Calculated maximum atomic spin moments of crystals that contain chromium

The following values of maximum atomic spin moments were obtained from r2SCAN calculations in VASP for 18 crystals that contain chromium. Before these calculations, the structures were relaxed with PBE+U. The mean atomic mass is given by the formula of each crystal and does not come from the calculations.

| crystal | structure | max. spin moment of an atom (μB) | mean atomic mass (u) |
|---|---|---|---|
| V4Cr2Co3O18 | P-1 | 2.85 | 28.61 |
| Cr2CdAs2O10 | Fddd | 2.34 | 35.08 |
| VCr2GaO6 | C2 | 2.89 | 32.07 |
| LiCrSi2O6 | C2/c | 2.88 | 21.11 |
| Cr3As2O8 | P2_1/c | 3.72 | 33.37 |
| CrTl5F9 | Pmc2_1 | 2.04 | 82.99 |
| CrCoSbO6 | P4_2nm | 3.03 | 36.52 |
| Cr5TlO8 | Pmna | 3.67 | 42.31 |
| Na6CrCuF12 | R-3 | 2.87 | 24.07 |
| CrTlPbF6 | P-31c | 2.87 | 64.17 |
| Na3Cr2Co2O8 | Pmmn | 2.70 | 27.92 |
| CrFe3O6 | R3 | 4.04 | 31.55 |
| SrCaCr2F10 | I4/mmm | 2.88 | 30.12 |
| Na2Li6CrO6 | P6_3cm | 1.84 | 15.71 |
| Cr2FeGe2O8 | P2_1/c | 3.73 | 33.31 |
| Cr8Fe3NiO16 | P1 | 3.59 | 32.08 |
| VCrBi2O6 | C2/c | 2.89 | 61.69 |
| BaCr2Si2O8 | P-3m1 | 2.77 | 32.73 |

There is no clear tendency linking the mean atomic mass to the maximum atomic spin moment here. For V4Cr2Co3O18 and CrTlPbF6, the maximum atomic spin moment is nearly equal (2.85 μB and 2.87 μB), while the mean atomic mass differs markedly (28.61 u and 64.17 u). The 3 crystals that contain iron have a mean maximum atomic spin moment of 3.79 μB, while the others have a mean of 2.82 μB. The largest maximum atomic spin moment in the table belongs to CrFe3O6, at 4.04 μB, and the smallest to Na2Li6CrO6, at 1.84 μB.